For 11 silver-doped crystals, the change in volume per atom and distance to the site's neighbours were calculated with PET-OMAD-S using UPET 0.3.1 and are given below.

```
crystal,crystal structure,defect,change in volume (%),mean distance to neighbours (Å)
Al4CuIr,I422,"Ag-doped, cell of 24 atoms",2.0,2.659
Cu,fcc,"Ag-doped, cell of 27 atoms",1.9,2.577
Al2Cu,P-3m1,"Ag-doped, +2% biaxial strain in the (0001) plane, cell of 27 atoms",1.1,2.774
CaCu2O3,Pmmn,"Ag-doped, cell of 48 atoms",0.9,2.170
Pd,fcc,"Ag-doped, cell of 27 atoms",0.4,2.748
CaAl8Au4Si,P4mm,"Ag-doped, cell of 28 atoms",0.2,2.578
Na2CaOF2,P4/mmm,"Ag-doped, cell of 24 atoms",-0.2,2.340
NaLiPt4,F-43m,"Ag-doped, cell of 24 atoms",-0.5,3.070
GaInPt,half-Heusler,"Ag-doped, cell of 24 atoms",-0.7,2.701
Al2CdSe4,I4_1/amd,"Ag-doped, cell of 28 atoms",-0.8,2.554
KBi2,cubic Laves,"Ag-doped, cell of 24 atoms",-2.9,3.132
```

With 2.0 %, the change in volume per atom of Ag-doped Al4CuIr is the largest in the table. That of Ag-doped KBi2, -2.9 %, is the smallest. No clear relation between the change in volume per atom and the distance to the site's neighbours is apparent in this table. Averaged over the 4 crystals that contain copper, the change in volume per atom is 1.5 %, compared with -0.6 % for the rest of the table.